### Crystals of space group P6_3/mmc that contain nitrogen: density and mean nearest-neighbour distance

In the following table, 12 crystals of space group P6_3/mmc that contain nitrogen are compared by their density and mean nearest-neighbour distance. These values come from calculations with WC in SIESTA. The column with the mean atomic mass follows from the formula alone and is not a calculated result.

```
crystal  density (g/cm³)  mean atomic mass (u)  mean nearest-neighbour distance (Å)
Ba3BiN               6.4                   127                               2.8953
Ba3AgN               5.6                   107                               2.8650
InSn2N               7.3                    92                               2.6440
GaSn2N               7.0                    80                               2.6166
AlSn2N               6.2                    70                               2.6013
MoN                  9.2                    55                               2.1550
YN                   5.1                    51                               2.3061
TiMoN2               7.3                    43                               2.1400
VZn3N3               5.8                    41                               1.8822
Ti4AlN3              4.8                    33                               2.1723
AlN                  3.4                    20                               1.9116
Li3N                 1.6                     9                               2.0669
```

The mean nearest-neighbour distance ranges from 1.8822 Å for VZn3N3 up to 2.8953 Å for Ba3BiN. On the whole, the mean atomic mass tends to be higher where the mean nearest-neighbour distance is larger. Ti4AlN3 and TiMoN2 go against this tendency. Ti4AlN3 has the larger mean nearest-neighbour distance of the two (2.1723 Å against 2.1400 Å), but its mean atomic mass (33 u) is lower than that of TiMoN2 (43 u). Likewise, Li3N does not follow the pattern when it is compared with VZn3N3. With 2.0669 Å for Li3N and 1.8822 Å for VZn3N3, Li3N has the larger mean nearest-neighbour distance, but its mean atomic mass is lower (9 u against 41 u). For AlSn2N 2.6013 Å, GaSn2N 2.6166 Å, InSn2N 2.6440 Å, where only one element is replaced by the next one down its group, the mean nearest-neighbour distance goes up with each step.